### Density and density of states near the Fermi level of crystals of space group R3m

Using PBEsol as implemented in VASP 6.6.1, we obtain the density and density of states near the Fermi level of 16 crystals of space group R3m, shown in the table.

```
crystal,density (g/cm³),DOS within 0.2 eV of the Fermi level (states/eV per atom)
Al4AsN3,3.59,0.111
ZnSiSb2,5.11,0.209
SiGe5Sn4,5.31,0.111
Ti3VC2N2,5.48,0.402
In3BAs4,5.53,0.059
AlAuS2,5.55,0.147
Si3PbC4,5.72,0.291
SrLi3AuSb2,5.98,0.077
Fe2BiPO6,6.20,0.359
SnPbNCl,7.44,0.205
Ga3AgSn,7.47,0.356
AlCuAg,7.57,0.296
Sn5Bi3,8.56,0.505
Ge2Pb5C3,8.92,0.279
Li3Ti2Ir3B,10.31,0.647
Cu2PtRh,13.54,1.063
```

Cu2PtRh has the highest density in the table (13.54 g/cm³), and Al4AsN3 has the lowest density (3.59 g/cm³). In most cases, the crystal with the higher density also has the higher density of states near the Fermi level. SnPbNCl departs from this trend: its density is higher than that of Ti3VC2N2 (7.44 g/cm³ against 5.48 g/cm³), yet its density of states near the Fermi level is lower (0.205 states/eV per atom against 0.402 states/eV per atom).